### Computed values for crystals of the CsCl type: elastic constant C44, maximum zone-centre phonon frequency without LO shift, Debye temperature and lattice parameter a

This table lists the elastic constant C44, maximum zone-centre phonon frequency without LO shift, Debye temperature and lattice parameter a of 11 crystals of the CsCl type. All values were calculated with MACE-MPA-0 in MACE.

```
crystal  C44 (GPa)  max. phonon at Γ, no LO shift (cm⁻¹)  elastic Debye temperature (K)  a (Å)
ScAg            46                                141.86                         283.68   3.45
HfPt            52                                 64.07                         176.70   3.33
ZrRu            57                                162.29                         365.75   3.28
ScCu            45                                149.15                         365.24   3.26
HfRu            75                                146.09                         329.21   3.24
InRh            75                                160.18                         273.03   3.24
NbMo            38                                226.14                         361.43   3.23
HfCo            55                                132.42                         276.52   3.15
TiCo            55                                158.32                         354.31   2.98
MnNi           122                                222.43                         429.50   2.93
RuSi            90                                243.60                         536.85   2.93
```

For RuSi the maximum zone-centre phonon frequency without LO shift is 243.60 cm⁻¹. No crystal in the table goes above that. For HfPt it is 64.07 cm⁻¹, and none goes below. The Debye temperature and the maximum zone-centre phonon frequency without LO shift tend to rise together in this table. A crystal with a higher Debye temperature will most often have a higher maximum zone-centre phonon frequency without LO shift. A few may break the pattern.

Not every pair follows the trend. For HfRu the Debye temperature is 329.21 K and the maximum zone-centre phonon frequency without LO shift is 146.09 cm⁻¹. For InRh they are 273.03 K and 160.18 cm⁻¹. So HfRu has the higher Debye temperature, but its maximum zone-centre phonon frequency without LO shift is lower. A further case is ZrRu versus NbMo. ZrRu has the higher Debye temperature, 365.75 K compared with 361.43 K. Even so, its maximum zone-centre phonon frequency without LO shift is lower. It comes to 162.29 cm⁻¹, while NbMo has 226.14 cm⁻¹. Now group the crystals. Take the 3 that contain hafnium. Their maximum zone-centre phonon frequency without LO shift averages 114.19 cm⁻¹. For the rest, the average is 183.00 cm⁻¹. Take ScCu and NbMo. By Debye temperature they are almost twins, at 365.24 K and 361.43 K. By maximum zone-centre phonon frequency without LO shift they differ clearly, at 149.15 cm⁻¹ and 226.14 cm⁻¹.